For 9 point defects in crystals that contain arsenic, I computed the distance to the site's neighbours and change in volume per atom with tblite 0.8.0 at the GFN1-xTB level, and the results are collected in the following table.

```
crystal        crystal structure                                           defect  mean distance to neighbours (Å)  change in volume (%)
AlGa2As3                    P3m1                                         4.17% Bi                             2.61                   3.0
InAs                 zinc blende                                           25% Pb                             2.77                   6.4
AlGa5As6                      R3                        C-doped, cell of 24 atoms                             2.12                  -4.9
In2AsP                     P-4m2                        S-doped, cell of 32 atoms                             2.61                   0.3
Al2AsP                     P-4m2                                            25% S                             2.38                   2.6
Al2Ga2AsP3                    Pm  25% Pb, +3.6% biaxial strain in the (100) plane                             2.71                   3.0
Al3Ga3SbAs3P2               P31m                       Si-doped, cell of 36 atoms                             2.38                  -0.4
Al2GaAs3                    P3m1                       Te-doped, cell of 24 atoms                             2.71                   3.7
Ga8SbAs7                     R3m                       In-doped, cell of 48 atoms                             2.67                   0.0
```

As a tendency, the change in volume per atom and the distance to the site's neighbours rise together: the crystals whose change in volume per atom is larger are mostly those whose distance to the site's neighbours is larger. Al2AsP with 25% S does not fit this tendency: its change in volume per atom is larger than that of In-doped Ga8SbAs7 (2.6 % against 0.0 %), yet its distance to the site's neighbours is smaller (2.38 Å against 2.67 Å). The change in volume per atom is largest for InAs with 25% Pb and smallest for C-doped AlGa5As6, with values of 6.4 % and -4.9 %.